**Summary of minimum direct gap, density, mean nearest-neighbour distance and effective electron mass across crystals of space group Cmcm**

The table below gives the minimum direct gap, density, mean nearest-neighbour distance and effective electron mass of 8 crystals of space group Cmcm, all calculated with PBE in Quantum ESPRESSO 7.5.

```json
[
  {"crystal": "Y3ReO8", "minimum direct gap (eV)": 2.0, "density (g/cm³)": 6.4, "mean nearest-neighbour distance (Å)": 2.038, "electron mass (mₑ)": 1.870},
  {"crystal": "CuBF4", "minimum direct gap (eV)": 2.2, "density (g/cm³)": 2.9, "mean nearest-neighbour distance (Å)": 1.499, "electron mass (mₑ)": 0.782},
  {"crystal": "LiBF4", "minimum direct gap (eV)": 8.4, "density (g/cm³)": 2.2, "mean nearest-neighbour distance (Å)": 1.508, "electron mass (mₑ)": 0.719},
  {"crystal": "BaSrZr2O6", "minimum direct gap (eV)": 3.4, "density (g/cm³)": 5.7, "mean nearest-neighbour distance (Å)": 2.237, "electron mass (mₑ)": 0.603},
  {"crystal": "RbHO", "minimum direct gap (eV)": 2.9, "density (g/cm³)": 3.0, "mean nearest-neighbour distance (Å)": 1.578, "electron mass (mₑ)": 0.483},
  {"crystal": "RbAu2Br3", "minimum direct gap (eV)": 1.4, "density (g/cm³)": 5.8, "mean nearest-neighbour distance (Å)": 2.821, "electron mass (mₑ)": 0.450},
  {"crystal": "MgGe2O5", "minimum direct gap (eV)": 2.4, "density (g/cm³)": 4.7, "mean nearest-neighbour distance (Å)": 1.886, "electron mass (mₑ)": 0.289},
  {"crystal": "SrCuBiSe3", "minimum direct gap (eV)": 1.2, "density (g/cm³)": 6.4, "mean nearest-neighbour distance (Å)": 2.697, "electron mass (mₑ)": 0.273}
]
```

The minimum direct gap ranges from 1.2 eV for SrCuBiSe3 up to 8.4 eV for LiBF4. Broadly, the larger the minimum direct gap, the lower the density, though the rule is not strict. There are exceptions, such as BaSrZr2O6 compared with CuBF4. The minimum direct gap is larger for BaSrZr2O6, at 3.4 eV rather than 2.2 eV, and yet the density is higher, at 5.7 g/cm³ rather than 2.9 g/cm³.